For 7 crystals of space group P3m1 that contain sulfur, the maximum zone-centre phonon frequency without LO shift and formation energy were calculated with PET-MAD-S 1.6 using UPET 0.3.1, and the results are collected in the following table.

| crystal | max. phonon at Γ, no LO shift (cm⁻¹) | formation energy (eV/atom) |
|---|---|---|
| Cu2SeS | 317.4 | −0.2408 |
| Zn5PbTe5S | 282.6 | −0.5452 |
| Mg2Cu4Se3S3 | 371.7 | −0.5951 |
| Cd3PbSeS3 | 290.8 | −0.7129 |
| CdCu3S4 | 330.8 | −0.3608 |
| Hg4Pb2Te3S3 | 249.2 | −0.2688 |
| AuSbS2 | 355.3 | 0.0728 |

The values of formation energy span the interval between Cd3PbSeS3, at −0.7129 eV/atom, and AuSbS2, at 0.0728 eV/atom. Sorting the crystals by maximum zone-centre phonon frequency without LO shift reveals no consistent pattern in their formation energy. The 3 crystals that contain selenium have a mean formation energy of −0.5163 eV/atom, compared with −0.2755 eV/atom for the others.